The table lists 9 crystals of space group P-4m2 that contain oxygen with their volume per atom and formation energy. All values were calculated with MACE-MPA-0 in MACE 0.3.16.

| crystal | volume per atom (Å³) | formation energy (eV/atom) |
|---|---|---|
| Ba2Sr2HfTi2NbO12 | 13.57 | −3.25 |
| ZrHf2GeO8 | 11.20 | −3.03 |
| Si3GeO8 | 18.22 | −2.64 |
| Y2TaNbO8 | 15.26 | −3.27 |
| Hf3TiO8 | 11.00 | −3.50 |
| Gd2O3 | 16.71 | −3.42 |
| SiSn3O8 | 26.12 | −1.73 |
| SiGe3O8 | 20.23 | −2.00 |
| Hf2GeSnO8 | 27.72 | −2.53 |

Here formation energy and volume per atom mostly rise together. A higher formation energy usually comes with a larger volume per atom. Compare ZrHf2GeO8 and Gd2O3. ZrHf2GeO8 has the higher formation energy, −3.03 eV/atom against −3.42 eV/atom. But its volume per atom, 11.20 Å³, is smaller than the 16.71 Å³ of Gd2O3. Hf2GeSnO8 has the largest volume per atom in the table, at 27.72 Å³. Hf3TiO8 has the smallest volume per atom, at 11.00 Å³.